For 6 films that contain oxygen, we calculated the band gap, electron affinity and ionisation energy with HSEsol, using VASP. The results are collected in the following table. The atomic positions and cell shapes were relaxed with LDA first.

| crystal | crystal structure | film | band gap (eV) | electron affinity (eV) | ionisation energy (eV) |
|---|---|---|---|---|---|
| Hf3TiO8(010) | Immm | 10.0 Å | 3.73 | 4.64 | 8.4 |
| TaNO(001) | P2_1/c | 7.6 Å | 2.87 | 4.85 | 7.7 |
| SiO2(001) | P4_12_12 | 8.6 Å | 5.49 | 3.69 | 9.2 |
| Mg2CdO3(10-10) | P-3m1 | 10.6 Å | 0.45 | 3.77 | 4.2 |
| HfTiO4(100) | I-4m2 | 3.9 Å | 5.44 | 2.90 | 8.3 |
| ScAlCu2O4(11-20) | P-3m1 | 7.5 Å | 3.02 | 1.93 | 5.0 |

On the whole, a larger band gap tends to come with a higher ionisation energy. An exception: HfTiO4(100) has a band gap of 5.44 eV and Hf3TiO8(010) one of 3.73 eV, so the band gap of HfTiO4(100) is larger. Even so, the ionisation energy of HfTiO4(100) (8.3 eV) is lower than that of Hf3TiO8(010) (8.4 eV). Of all crystals here, Mg2CdO3(10-10) comes out with the smallest band gap, 0.45 eV. At the other end is SiO2(001), with 5.49 eV.